In the following table I have gathered the distance to the site's neighbours and substitution energy of 16 bromine-doped crystals, which were obtained from PBE+D3(BJ) calculations carried out in VASP.

| crystal | crystal structure | defect | mean distance to neighbours (Å) | substitution energy (eV) |
|---|---|---|---|---|
| W2TeS3 | P3m1 | Br-doped, cell of 24 atoms | 2.6512 | 1.815 |
| Mo4TeSeS6 | Pm | Br-doped, cell of 24 atoms | 2.6438 | 1.407 |
| W3MoTe4Se4 | P3m1 | Br-doped, cell of 36 atoms | 2.6619 | 1.369 |
| WSe2 | P6_3/mmc | Br-doped, cell of 24 atoms | 2.6250 | 1.324 |
| ScSbTeSe2 | R3m | Br-doped, cell of 35 atoms | 3.0654 | 0.429 |
| ZrSnSe3S | P3m1 | Br-doped, cell of 24 atoms | 2.8204 | 0.036 |
| SnS2 | P6_3mc | Br-doped, cell of 24 atoms | 2.8635 | -0.021 |
| Sn4SeS7 | Cm | Br-doped, cell of 24 atoms | 2.8665 | -0.029 |
| Sn2SeS3 | P3m1 | Br-doped, cell of 24 atoms | 2.8707 | -0.038 |
| ZrS2 | CdI2 type | Br-doped, cell of 27 atoms | 2.8020 | -0.052 |
| Hf4TeSe6S | Pm | Br-doped, cell of 24 atoms | 2.7844 | -0.159 |
| SnSeS | P3m1 | Br-doped, cell of 27 atoms | 2.8978 | -0.187 |
| Sb2TeSe2 | R3m | Br-doped, +2% biaxial strain in the (0001) plane, cell of 35 atoms | 3.0425 | -0.269 |
| HfTiSe4 | P-3m1 | Br-doped, cell of 24 atoms | 2.6845 | -0.522 |
| ZrSnS4 | P2/m | Br-doped, cell of 24 atoms | 2.8592 | -0.786 |
| TaMoTe2S2 | P-6m2 | Br-doped, cell of 24 atoms | 2.6256 | -1.093 |

There is no clear link between the substitution energy and the distance to the site's neighbours in the data collected here. Among the 3 crystals that contain molybdenum, the distance to the site's neighbours averages 2.6438 Å, whereas the other crystals average 2.8333 Å. The distance to the site's neighbours ranges from 2.6250 Å for Br-doped WSe2, which has the smallest distance to the site's neighbours, up to 3.0654 Å for Br-doped ScSbTeSe2, which has the largest distance to the site's neighbours. Here the defects are neutral, with energies calculated for the exchange of atoms with the pure elements.